# Calculated electron affinity, minimum direct gap and ionisation energy of sheets that contain tin

Calculations with LDA in PySCF 2.15.1 provided the electron affinity, minimum direct gap and ionisation energy of the 6 sheets that contain tin in the table. Structural relaxation was carried out beforehand with rVV10.

\begin{tabular}{lrrrr}
\hline
crystal & form & electron affinity (eV) & minimum direct gap (eV) & ionisation energy (eV) \\
\hline
SnS & 2 layers & 3.74 & 1.4 & 4.93 \\
SnSb2Te4 & single layer & 3.82 & 0.8 & 4.38 \\
SnBiSbTe4 & 2 layers & 4.72 & 0.4 & 5.16 \\
GeSnI2Br2 & 3 layers & 4.76 & 1.8 & 6.37 \\
PtSnSe4 & single layer & 4.81 & 1.1 & 5.62 \\
GeSnBi4S8 & 2 layers & 5.80 & 0.6 & 6.37 \\
\hline
\end{tabular}

In this set of crystals, the electron affinity does not follow the minimum direct gap in any clear way. The largest minimum direct gap in the table is found for GeSnI2Br2, with 1.8 eV. The smallest minimum direct gap is that of SnBiSbTe4, with 0.4 eV.